Below are the formation energy, density of states near the Fermi level and mean nearest-neighbour distance of 14 crystals that contain cadmium. All values come from calculations with r2SCAN+rVV10 in VASP.

<table>
<tr><th>crystal</th><th>formation energy (eV/atom)</th><th>DOS within 0.2 eV of the Fermi level (states/eV per atom)</th><th>mean nearest-neighbour distance (Å)</th></tr>
<tr><td>MgZn2CdO4 (P4mm)</td><td>−1.459</td><td>0.055</td><td>2.0256</td></tr>
<tr><td>CdCuO2 (P4/nmm)</td><td>−0.682</td><td>0.261</td><td>2.0499</td></tr>
<tr><td>Cd3GeO4 (Cm)</td><td>−1.236</td><td>0.156</td><td>2.0825</td></tr>
<tr><td>ZnCdO2 (P4/mmm)</td><td>−1.197</td><td>0.062</td><td>2.1028</td></tr>
<tr><td>CdSn3O4 (Amm2)</td><td>−1.338</td><td>0.042</td><td>2.1677</td></tr>
<tr><td>CdCu2 (I4/mmm)</td><td>0.054</td><td>0.274</td><td>2.5545</td></tr>
<tr><td>CdSnSe2 (P-6m2)</td><td>−0.321</td><td>0.204</td><td>2.6678</td></tr>
<tr><td>Cd4TeSeS2 (P4mm)</td><td>−0.584</td><td>0.091</td><td>2.6786</td></tr>
<tr><td>CdGeSe2 (P4mm)</td><td>−0.084</td><td>0.207</td><td>2.7281</td></tr>
<tr><td>CdGeSe (P3m1)</td><td>−0.049</td><td>0.317</td><td>2.7707</td></tr>
<tr><td>Cd2TeSe (P4/nmm)</td><td>−0.495</td><td>0.218</td><td>2.8215</td></tr>
<tr><td>CdSnTeSe (Pm)</td><td>−0.421</td><td>0.163</td><td>2.8801</td></tr>
<tr><td>CdSnTe2 (P4mm)</td><td>−0.067</td><td>0.273</td><td>2.9351</td></tr>
<tr><td>Cd3Te2Se (P-3m1)</td><td>−0.456</td><td>0.308</td><td>2.9447</td></tr>
</table>

There is a general trend in the table. When the formation energy is higher, the density of states near the Fermi level is in most cases higher as well. An exception can be seen in CdSnTeSe and CdCuO2. With a formation energy of −0.421 eV/atom against −0.682 eV/atom, CdSnTeSe has the higher formation energy, and still its density of states near the Fermi level is lower: 0.163 states/eV per atom against 0.261 states/eV per atom for CdCuO2. The density of states near the Fermi level ranges from 0.042 states/eV per atom for CdSn3O4 to 0.317 states/eV per atom for CdGeSe. If we take only the 5 crystals that contain oxygen, the mean density of states near the Fermi level is 0.115 states/eV per atom. The crystals outside this group give a mean of 0.228 states/eV per atom.